### Minimum direct gaps of crystals that contain aluminium

The table that follows gathers 20 crystals that contain aluminium together with their minimum direct gaps. The values are not measured but calculated, with HSE06@PBE as implemented in GPAW 26.7.0. The crystal structures used here had previously been relaxed with PBEsol. The column of mean atomic masses stands apart from the others: its values follow from the composition alone.

```
crystal,mean atomic mass (u),minimum direct gap (eV)
KAlSiO4 (P31c),22.59,6.322
MgZrAl2O6 (Imm2),26.55,5.662
AlB2N3 (P3m1),15.10,5.640
MgZrAl2O6 (P4/mmm),26.55,4.694
Zr2AlTlO6 (Amm2),50.98,4.098
YAlN2 (C2),35.98,3.320
AlN (WC type),20.49,2.816
InAlN2 (Pna2_1),42.45,2.752
AlGa2P3 (I-4m2),43.23,2.496
Al4GaP5 (Imm2),33.25,2.340
Al2In2AsP3 (Amm2),56.43,2.044
Al4SbAs3 (Cm),56.81,1.774
AlGa2In3P6 (P31m),58.06,1.763
Al2Ru (Fddd),51.68,1.734
Al3SbAsP (Cm),51.43,1.482
Al8C4S3O (R3m),23.50,1.283
Al3InAs3N (Cm),54.32,1.170
YAlSe3 (P6_3/mmc),70.56,0.981
AlB2SbP2 (I-4m2),38.72,0.866
AlTlAsP (R3m),84.31,0.783
```

I find that mean atomic mass and minimum direct gap tend to move in opposite directions: where the mean atomic mass is higher, the minimum direct gap is usually smaller. I note an exception in Zr2AlTlO6 and Al8C4S3O. Although Zr2AlTlO6 has a higher mean atomic mass (50.98 u) than Al8C4S3O (23.50 u), its minimum direct gap of 4.098 eV is larger than the 1.283 eV found for Al8C4S3O. Likewise, Al2In2AsP3 has a higher mean atomic mass than AlB2SbP2, at 56.43 u against 38.72 u, while its minimum direct gap of 2.044 eV is nonetheless larger than the value of 0.866 eV for AlB2SbP2.